Table of band gap, volume per atom and lattice parameter c for crystals of the CdI2 type

This section reports the band gap, volume per atom and lattice parameter c of 12 crystals of the CdI2 type. The values were calculated with the unnamed plane-wave code, using r2SCAN+rVV10.

<table>
<tr><th>crystal</th><th>band gap (eV)</th><th>volume per atom (Å³)</th><th>c (Å)</th></tr>
<tr><td>PtO2</td><td>1.67</td><td>11.323</td><td>4.02</td></tr>
<tr><td>NiO2</td><td>1.26</td><td>9.615</td><td>4.34</td></tr>
<tr><td>Mo2C</td><td>0.00</td><td>12.403</td><td>4.64</td></tr>
<tr><td>NiSe2</td><td>0.00</td><td>18.153</td><td>5.01</td></tr>
<tr><td>CoCl2</td><td>1.50</td><td>20.450</td><td>5.70</td></tr>
<tr><td>SnCl2</td><td>2.23</td><td>29.598</td><td>5.72</td></tr>
<tr><td>MgCl2</td><td>6.33</td><td>22.079</td><td>5.83</td></tr>
<tr><td>CoBr2</td><td>1.46</td><td>24.308</td><td>6.09</td></tr>
<tr><td>Se2C</td><td>0.00</td><td>16.788</td><td>6.11</td></tr>
<tr><td>CrTe2</td><td>0.00</td><td>26.026</td><td>6.14</td></tr>
<tr><td>MoSe2</td><td>0.00</td><td>20.606</td><td>6.55</td></tr>
<tr><td>CoI2</td><td>0.94</td><td>30.755</td><td>6.62</td></tr>
</table>

A broad positive relation between lattice parameter c and volume per atom is observed: a larger lattice parameter c mostly goes with a larger volume per atom. This does not hold for MoSe2 compared with SnCl2. With a larger lattice parameter c, 6.55 Å versus 5.72 Å, MoSe2 nonetheless has a smaller volume per atom, 20.606 Å³ versus 29.598 Å³. In CoCl2 5.70 Å, CoBr2 6.09 Å, CoI2 6.62 Å, where one element is exchanged for successive members of the same group, the lattice parameter c grows from each compound to the next.